## Density, formation energy and band gap across crystals of space group Cm, computed values

The values in the table are computed ones: the density, formation energy and band gap of 13 crystals of space group Cm, from PBE runs in VASP.

```
crystal        density (g/cm³)  formation energy (eV/atom)  band gap (eV)
Ga8AsP7                  4.163                     −0.4097           1.36
Mg3ZnCd2O6               4.646                     −1.8879           1.23
Al2In2BP5                3.610                     −0.2730           0.76
GaSb2AsP2                4.256                      0.0525           0.27
AlGa2Sb2As               4.810                     −0.1983           0.00
In8AsN7                  6.493                      0.1449           0.00
Ta2WMo3C6               11.645                     −0.1304           0.00
Pd3Rh3Bi5Sb             11.234                     −0.2519           0.00
Si8GeSn6C                4.353                      0.3069           0.00
Si4Ge2Sn3C5              5.112                      0.3886           0.00
AlGa2In2SbAs4            5.002                     −0.2727           0.00
Zr3Ti3WN7                7.663                     −1.4430           0.00
Cd6SnTe6Se               6.655                     −0.3168           0.00
```

Sorted from the highest density to the lowest density, the list starts with Ta2WMo3C6 at 11.645 g/cm³ and ends with Al2In2BP5 at 3.610 g/cm³. The density and the band gap broadly run against each other here. Where the density is higher, the band gap is mostly smaller. The tendency does not hold for Mg3ZnCd2O6 and GaSb2AsP2. The density of Mg3ZnCd2O6 is higher, 4.646 g/cm³ compared with 4.256 g/cm³, but its band gap, 1.23 eV, is larger than that of GaSb2AsP2, 0.27 eV. Averaged over the 3 crystals that contain phosphorus, the density is 4.010 g/cm³. For the remaining crystals the average is 6.761 g/cm³.

Keep in mind that PBE tends to give band gaps below the measured values. With PBE, calculated volumes usually come out a little larger than measured, so the densities are a little too low.